## Calculated mean nearest-neighbour distances for crystals that contain silicon

Below are calculated values of the mean nearest-neighbour distances for 9 crystals that contain silicon. The method throughout was RPBE, run in Quantum ESPRESSO 7.5. The mean atomic mass is not a calculated result. It follows directly from the formula.

| crystal | structure | mean atomic mass (u) | mean nearest-neighbour distance (Å) |
|---|---|---|---|
| Si4Ge3C | P-43m | 43 | 2.17 |
| Zr3HfSi4S4 | I4mm | 58 | 2.62 |
| NiSi2 | fluorite | 38 | 2.37 |
| ZrHf3Si4S4 | I4mm | 72 | 2.61 |
| ZrCo2Si2 | I4/mmm | 53 | 2.39 |
| LaFePtSi2 | I-4m2 | 89 | 2.57 |
| MoSi2 | I4/mmm | 51 | 2.61 |
| Si3N4 | P6_3/m | 20 | 1.75 |
| ZrHfSi2S2 | Imma | 65 | 2.62 |

There is a general tendency in the table for a higher mean atomic mass to go with a larger mean nearest-neighbour distance, although it does not hold for every pair. LaFePtSi2 goes against this: its mean atomic mass is higher than that of Zr3HfSi4S4 (89 u against 58 u), yet its mean nearest-neighbour distance is smaller (2.57 Å against 2.62 Å). Whether every crystal here can actually be made is not something these calculations tell us. Some are known only on paper.